Listed below are 10 crystals of space group P3m1 together with their minimum direct gaps, as obtained from calculations with PBEsol+D3(BJ) in GPAW 26.7.0. The geometries were not optimized with the present method. They had been relaxed with PBEsol in advance. The mean atomic mass in the table is not a calculated result but follows directly from the chemical formula.

| crystal | minimum direct gap (eV) | mean atomic mass (u) |
|---|---|---|
| Al2InSb3 | 0.66 | 89.0 |
| ZnCdTe2 | 0.71 | 108.2 |
| Al2InAs3 | 0.80 | 65.6 |
| BeCdSeS | 0.95 | 58.1 |
| Ga3AsP2 | 1.24 | 57.7 |
| Mg6Cd2Se3S5 | 1.33 | 48.0 |
| Zn2SeS | 1.44 | 60.4 |
| MgZn2CdS4 | 1.58 | 49.5 |
| MgCdSeS | 1.61 | 61.9 |
| Al2InP3 | 1.84 | 43.6 |

Of all crystals listed, Al2InP3 shows the largest minimum direct gap (1.84 eV). At the other end of the range stands Al2InSb3, with 0.66 eV. Crystals with a larger minimum direct gap tend to have a lower mean atomic mass, although the relation is not strict. The trend does not hold for all pairs. The minimum direct gap of MgCdSeS is larger than that of Ga3AsP2 (1.61 eV against 1.24 eV), but its mean atomic mass is higher (61.9 u against 57.7 u). Taken as a group, the 3 crystals that contain magnesium have a mean minimum direct gap of 1.51 eV, against 1.09 eV for the rest of the table.